## Change in volume per atom, maximum gap near the Fermi level and distance to the site's neighbours: calculated values for point defects in crystals that contain carbon

The table lists the change in volume per atom, maximum gap near the Fermi level and distance to the site's neighbours of 12 point defects in crystals that contain carbon, calculated with PBE in GPAW.

| crystal | crystal structure | defect | change in volume (%) | max. gap near the Fermi level (eV) | mean distance to neighbours (Å) |
|---|---|---|---|---|---|
| C | diamond | O-doped, cell of 32 atoms | 2.4 | 1.534 | 1.7460 |
| SiC7 | P-43m | P-doped, cell of 32 atoms | 4.2 | 2.112 | 1.8669 |
| Si5Ge3C2 | C2 | P-doped, cell of 30 atoms | -1.5 | 0.507 | 1.8990 |
| SiC | I-4m2 | 6.25% B, +0.5% biaxial strain in the (001) plane | 0.8 | 1.055 | 1.9506 |
| Si4SnC5 | P3m1 | Nb-doped, cell of 40 atoms | -1.0 | 1.197 | 2.0529 |
| Si4GeC5 | I-4m2 | Sb-doped, cell of 50 atoms | 1.0 | 1.358 | 2.0826 |
| Al4C3 | C2/m | Zn-doped, +1.2% biaxial strain in the (11-20) plane, cell of 28 atoms | 0.0 | 0.981 | 2.1035 |
| GeSnC2 | P3m1 | 25% Sb | 4.5 | 0.554 | 2.1629 |
| VGaC2 | R3m | Hf-doped, cell of 28 atoms | 2.4 | 0.645 | 2.1669 |
| SiPbC2 | R3m | 14.3% Bi, −1% biaxial strain in the (0001) plane | 1.1 | 0.279 | 2.2586 |
| HfSiC2 | P3m1 | 16.7% P | 9.2 | 0.419 | 2.3569 |
| LiBC | P6_3/mmc | Ag-doped, cell of 54 atoms | 2.2 | 0.782 | 2.4826 |

Ag-doped LiBC has the largest distance to the site's neighbours in the table (2.4826 Å). The smallest distance to the site's neighbours is found for O-doped C (1.7460 Å). Sorted by maximum gap near the Fermi level, the crystals fall roughly into the reverse order by distance to the site's neighbours. A larger maximum gap near the Fermi level usually comes with a smaller distance to the site's neighbours. The tendency does not hold for Zn-doped Al4C3 and P-doped Si5Ge3C2. The maximum gap near the Fermi level of Zn-doped Al4C3, 0.981 eV, is larger than that of P-doped Si5Ge3C2, 0.507 eV, but its distance to the site's neighbours, 2.1035 Å, is larger than the 1.8990 Å of P-doped Si5Ge3C2.